Results for point defects in crystals that contain carbon: maximum gap near the Fermi level, distance to the site's neighbours and change in volume per atom

This table collects calculated values of maximum gap near the Fermi level, distance to the site's neighbours and change in volume per atom for 18 point defects in crystals that contain carbon. The calculations used PBE as implemented in GPAW.

| crystal | crystal structure | defect | max. gap near the Fermi level (eV) | mean distance to neighbours (Å) | change in volume (%) |
|---|---|---|---|---|---|
| SnC7 | P-43m | Al-doped, cell of 32 atoms | 1.509 | 1.83 | -3.183 |
| Si4SnC5 | P3m1 | Al-doped, cell of 40 atoms | 1.036 | 1.98 | -1.914 |
| SiSnC2 | P-4m2 | 25% N | 0.750 | 2.07 | -0.652 |
| Si2GeC | I-42d | As-doped, cell of 32 atoms | 0.244 | 2.42 | -0.399 |
| Al4C3 | C2/m | Ge-doped, +1.2% biaxial strain in the (11-20) plane, cell of 28 atoms | 1.164 | 2.03 | -0.024 |
| SiPbC2 | R3m | In-doped, −1% biaxial strain in the (0001) plane, cell of 28 atoms | 0.555 | 2.19 | 0.083 |
| Ga2CS | P3m1 | Si-doped, +2% biaxial strain in the (0001) plane, cell of 36 atoms | 0.985 | 1.95 | 0.118 |
| GeSiC2 | P-4m2 | Ga-doped, cell of 32 atoms | 1.444 | 2.05 | 0.467 |
| C | diamond | B-doped, cell of 54 atoms | 3.893 | 1.59 | 0.589 |
| CaBe2CS | P3m1 | As-doped, +1.2% biaxial strain in the (0001) plane, cell of 30 atoms | 1.125 | 2.27 | 0.748 |
| VGaC2 | R3m | W-doped, cell of 28 atoms | 0.571 | 1.98 | 0.989 |
| GeC | zinc blende | B-doped, cell of 32 atoms | 1.449 | 2.03 | 1.050 |
| Si3SnC4 | R3m | Bi-doped, cell of 32 atoms | 0.537 | 2.21 | 1.119 |
| GeSnC2 | P3m1 | 12.5% Sb | 0.936 | 2.18 | 2.001 |
| SiC | zinc blende | Bi-doped, cell of 54 atoms | 1.369 | 2.15 | 2.171 |
| Si5Ge3C2 | C2 | Bi-doped, cell of 30 atoms | 0.376 | 2.41 | 2.822 |
| TiSiC2 | P6_3mc | 12.5% Sb | 1.025 | 2.12 | 2.861 |
| SiC7 | P-43m | Ge-doped, cell of 32 atoms | 1.828 | 1.95 | 5.830 |

The distance to the site's neighbours ranges from 1.59 Å for B-doped C to 2.42 Å for As-doped Si2GeC. Crystals with a larger maximum gap near the Fermi level tend to have a smaller distance to the site's neighbours. One exception is Bi-doped SiC. Its maximum gap near the Fermi level of 1.369 eV exceeds the 0.571 eV of W-doped VGaC2, but its distance to the site's neighbours (2.15 Å) is larger than that of W-doped VGaC2 (1.98 Å).